The table lists effective hole mass, minimum direct gap and effective electron mass for 17 crystals that contain phosphorus, calculated with PBEsol+D3(BJ) in GPAW 26.7.0. Structures used in these calculations had been relaxed with PBEsol. Mean atomic masses are obtained from the formulas, not from the calculations.

```
crystal            hole mass (mₑ)  mean atomic mass (u)  minimum direct gap (eV)  electron mass (mₑ)
BP (zinc blende)            0.277                  20.9                    3.438               0.295
AlP (zinc blende)           0.342                  29.0                    3.184               0.310
NaLaMg4P4 (P2/m)            0.358                  38.3                    0.918               0.418
Al2AsP (Pmn2_1)             0.366                  40.0                    1.526               0.321
B3SbAsP (Imm2)              0.239                  43.3                    0.467               0.333
Al2InP3 (P3m1)              0.297                  43.6                    1.842               0.341
GaP (zinc blende)           0.208                  50.3                    1.892               0.310
Na4HgP2 (R-3m)              0.731                  50.6                    1.081               0.220
Al2GaAs2P (P3m1)            0.199                  50.8                    1.368               0.328
SrZn2P2 (P-3m1)             0.211                  56.1                    0.895               0.323
Ca2PI (R-3m)                0.644                  59.5                    1.764               0.433
Ga6SbAsP4 (Cm)              0.150                  61.6                    0.796               0.091
Ga5InAs3P3 (Cm)             0.152                  65.1                    0.693               0.080
Ga2InAsP2 (Imm2)            0.138                  65.2                    0.716               0.061
Ga5SbAs2P2 (Cm)             0.108                  68.2                    0.546               0.051
GaIn4P5 (Imm2)              0.137                  68.4                    0.706               0.059
Ga8SbAs6P (Pmm2)            0.071                  72.5                    0.368               0.030
```

Crystals with a larger effective electron mass mostly have a larger effective hole mass as well. The tendency does not hold for B3SbAsP compared with Na4HgP2. Although the effective electron mass of B3SbAsP is larger (0.333 mₑ against 0.220 mₑ), its effective hole mass, 0.239 mₑ, is smaller than the 0.731 mₑ of Na4HgP2. For the subset of 8 crystals that contain gallium, the average effective electron mass is 0.126 mₑ. The complementary subset averages 0.333 mₑ.